Minimum direct gap, effective hole mass and effective electron mass across crystals of space group P3m1 that contain nitrogen

13 crystals of space group P3m1 that contain nitrogen listed. Their minimum direct gap, effective hole mass and effective electron mass were calculated with PBE, run in CP2K 2026.2. Crystal structures: relaxed with PBEsol first. The values here were calculated on those. Mean atomic mass was taken from the chemical formula. No calculation involved.

| crystal | minimum direct gap (eV) | hole mass (mₑ) | electron mass (mₑ) | mean atomic mass (u) |
|---|---|---|---|---|
| ScAl5N6 | 3.1 | 1.4 | 0.97 | 22.0 |
| AlGaB2N4 | 3.0 | 1.1 | 0.73 | 21.8 |
| Al7BN8 | 4.1 | 0.9 | 0.38 | 19.5 |
| Al7GaN8 | 3.5 | 0.8 | 0.32 | 23.2 |
| ScAlGa2N4 | 2.6 | 0.8 | 0.26 | 33.4 |
| Al4GaInN6 | 1.5 | 0.8 | 0.30 | 31.4 |
| Y3Sc2GaN6 | 0.9 | 0.6 | 0.25 | 42.5 |
| Y6AlGaN8 | 1.2 | 0.5 | 0.39 | 46.4 |
| YScAlN3 | 1.5 | 0.4 | 0.28 | 33.8 |
| GaBPN | 0.5 | 0.4 | 0.24 | 31.4 |
| Sc6AlGaN8 | 1.2 | 0.4 | 0.54 | 29.9 |
| GaInN2 | 0.4 | 0.2 | 0.06 | 53.1 |
| AlGaIn6N8 | 0.4 | 0.2 | 0.05 | 56.1 |

Average effective hole mass: 0.4 mₑ over the 3 crystals that contain indium, 0.7 mₑ over all others. Where the effective hole mass is larger, the minimum direct gap is mostly larger as well. Y3Sc2GaN6 and YScAlN3 go against this. Effective hole mass: 0.6 mₑ for Y3Sc2GaN6, 0.4 mₑ for YScAlN3. Minimum direct gap: 0.9 eV for Y3Sc2GaN6, 1.5 eV for YScAlN3. So Y3Sc2GaN6 has the larger effective hole mass but the smaller minimum direct gap.

The calculations say nothing about whether each crystal can be made. Some of them exist only on paper.